For 14 point defects in crystals that contain gallium, the change in volume per atom and distance to the site's neighbours were calculated with LDA using CP2K, and the values are given below.

| crystal | crystal structure | defect | change in volume (%) | mean distance to neighbours (Å) |
|---|---|---|---|---|
| GaInSb2 | P3m1 | Zn-doped, cell of 36 atoms | −1.556 | 2.5869 |
| AlGa2InAs4 | Pm | Pb-doped, cell of 32 atoms | 2.723 | 2.6921 |
| Al2Ga3InP6 | Pmm2 | 8.33% S | −0.037 | 2.4092 |
| Ga3SbP2 | P3m1 | 8.33% Zn | −0.940 | 2.3533 |
| GaSe | P6_3mc | 4.17% Si | −0.589 | 2.3652 |
| Ga2TeSe | P-6m2 | Zn-doped, cell of 32 atoms | −1.163 | 2.5322 |
| Ga3InSe2S2 | P3m1 | 16.7% Ge | −1.681 | 2.6590 |
| GaCdSbSe | R3m | 25% Ag | −1.506 | 2.5958 |
| Ga2In3Sb4As | R3m | 11.1% Pb | 0.943 | 2.8410 |
| GaInSe2 | R3m | Si-doped, cell of 28 atoms | −0.386 | 2.4229 |
| GaInSbP | Pmm2 | 12.5% Ge | −1.660 | 2.4922 |
| Al2GaInP4 | P-42m | Pb-doped, cell of 32 atoms | 0.871 | 2.6078 |
| AlGa3Sb4 | P3m1 | 6.25% Sn | −0.179 | 2.5762 |
| GaIn2As3 | I-4m2 | 25% Cd | −0.885 | 2.5827 |

The values show no evident connection between the change in volume per atom and the distance to the site's neighbours. The smallest distance to the site's neighbours was calculated for Ga3SbP2 with 8.33% Zn and the largest for Ga2In3Sb4As with 11.1% Pb, with values of 2.3533 Å and 2.8410 Å respectively. The mean distance to the site's neighbours is 2.7053 Å for the 3 crystals that contain arsenic and 2.5092 Å for all others.